Table of volume per atom, formation energy and density for crystals of space group Pm

This table covers 7 crystals of space group Pm. Listed are volume per atom, formation energy and density, calculated at the SevenNet-0 level with SevenNet 0.13.0.

```
crystal,volume per atom (Å³),formation energy (eV/atom),density (g/cm³)
Ni3PdGe4,14.4,-0.3395,8.268
CaMg7O2F12,11.4,-3.3263,3.112
SiGe5N8,12.3,-0.2794,4.846
YAl2GaO6,11.7,-2.7410,4.374
Co2Pd2Si3Ge,13.7,-0.5486,7.413
GaIn3N4,14.9,-0.0560,6.531
MgZn3O4,12.4,-1.7716,4.775
```

At the top of the density range is Ni3PdGe4 with 8.268 g/cm³. At the bottom is CaMg7O2F12 with 3.112 g/cm³. Volume per atom and density tend to rise together: where volume per atom is larger, density is usually higher. Compare GaIn3N4 and Ni3PdGe4: GaIn3N4 has the larger volume per atom (14.9 Å³, 14.4 Å³), yet its density of 6.531 g/cm³ is lower than that of Ni3PdGe4, 8.268 g/cm³. Mean atomic mass divided by volume per atom gives the density. The units u and Å³ require a factor of 1.6605 for g/cm³. The 3 crystals that contain oxygen have a mean density of 4.087 g/cm³. The others average 6.764 g/cm³.